**Table: band gaps of crystals of space group Amm2**

This entry records the band gaps of 7 crystals of space group Amm2. The values came from RPBE calculations run in PySCF. Structures used here came from an earlier relaxation with PBE. Mean atomic masses were taken from the formulas, not from the calculations.

| crystal | band gap (eV) | mean atomic mass (u) |
|---|---|---|
| TaNbSi2 | 0.000 | 82.51 |
| BaZr2PbO6 | 3.418 | 62.30 |
| BaZr2SnO6 | 3.265 | 53.45 |
| BaCaZr2O6 | 3.374 | 45.59 |
| KLaTi2O6 | 2.082 | 36.97 |
| CoCuC2 | 0.000 | 36.63 |
| KYTi2O6 | 2.284 | 31.97 |

Across these crystals, the mean atomic mass showed no clear dependence on the band gap. Averaged over the 3 crystals that contain zirconium, the band gap was 3.352 eV, against 1.091 eV for the rest.